# Table of defect formation energy and gap between filled and empty levels for tellurium vacancies

I calculated the defect formation energy and gap between filled and empty levels of 8 tellurium vacancies with PBEsol, using CP2K, and the values are collected in the table below.

```
crystal     crystal structure                                                                 defect  defect formation energy (eV)  gap between filled and empty levels (eV)
BiSbTe3                     –            Te vacancy (next to 2 Bi and 1 Sb), sheet, cell of 19 atoms                          1.25                                       0.5
Zn4CdTe4Se                R3m                             Te vacancy (site 2 of 4), cell of 29 atoms                          1.31                                       0.8
PbTe                rock salt                                           Te vacancy, cell of 31 atoms                          1.44                                       0.0
Sc4Te3Se3                  C2                             Te vacancy (site 1 of 2), cell of 29 atoms                          2.00                                       0.1
MoTe2                       –                                    Te vacancy, sheet, cell of 35 atoms                          2.19                                       0.9
Cd2TeSe                  C222  Te vacancy, −3.6% biaxial strain in the (110) plane, cell of 31 atoms                          2.25                                       1.0
CdTe              zinc blende                                           Te vacancy, cell of 31 atoms                          2.43                                       1.1
MgZn6Te7                  R3m                             Te vacancy (site 3 of 7), cell of 41 atoms                          2.92                                       0.9
```

- Of all the crystals here, the Te vacancy in MgZn6Te7 has the highest defect formation energy, 2.92 eV, and the Te vacancy in BiSbTe3 the lowest defect formation energy, 1.25 eV.
- Where the gap between filled and empty levels is larger, the defect formation energy is mostly higher as well.
- One case that goes against this is the Te vacancy in BiSbTe3 and the Te vacancy in PbTe: the Te vacancy in BiSbTe3 has the larger gap between filled and empty levels of the two (0.5 eV against 0.0 eV), yet its defect formation energy of 1.25 eV is lower than the 1.44 eV of the Te vacancy in PbTe.

I treated the defects as neutral and took the pure elements as the source and sink of exchanged atoms.